Crystals of space group P-3m1 and their density and mean nearest-neighbour distance

For 9 crystals of space group P-3m1, the table gives the density and mean nearest-neighbour distance. These values come from calculations with PET-OMat-S, carried out in UPET 0.3.1. The mean atomic mass comes straight from the formula and is not an outcome of the calculations.

```
crystal      density (g/cm³)  mean nearest-neighbour distance (Å)  mean atomic mass (u)
RuOs                   17.19                                 2.67                 145.6
Al6Co2CuIr3             9.75                                 2.55                  76.7
Sr3Zr2NbO9              5.29                                 2.23                  45.5
SrMg2As2                3.72                                 2.80                  57.2
Ta4V6SiGe              10.47                                 2.60                  94.2
BaCaRe2H18              4.52                                 1.78                  25.8
BaZn2P2                 4.83                                 2.65                  66.0
IrRu3                  14.73                                 2.66                 123.9
NbCrSi4N6               5.14                                 1.97                  28.4
```

The highest density in the table belongs to RuOs, at 17.19 g/cm³, and the lowest to SrMg2As2, at 3.72 g/cm³. As a rule, though not a strict one, the crystals with a higher density are also those with a higher mean atomic mass. One exception is Sr3Zr2NbO9 compared with BaZn2P2. Although the density of Sr3Zr2NbO9 is higher, at 5.29 g/cm³ against 4.83 g/cm³, its mean atomic mass of 45.5 u is lower than the 66.0 u of BaZn2P2. That BaZn2P2 is less dense than Sr3Zr2NbO9 despite its heavier atoms follows from the room they take up. The volume per atom is 22.7 Å³ for BaZn2P2 and 14.3 Å³ for Sr3Zr2NbO9, and since density is mean atomic mass divided by volume per atom, this accounts for the difference.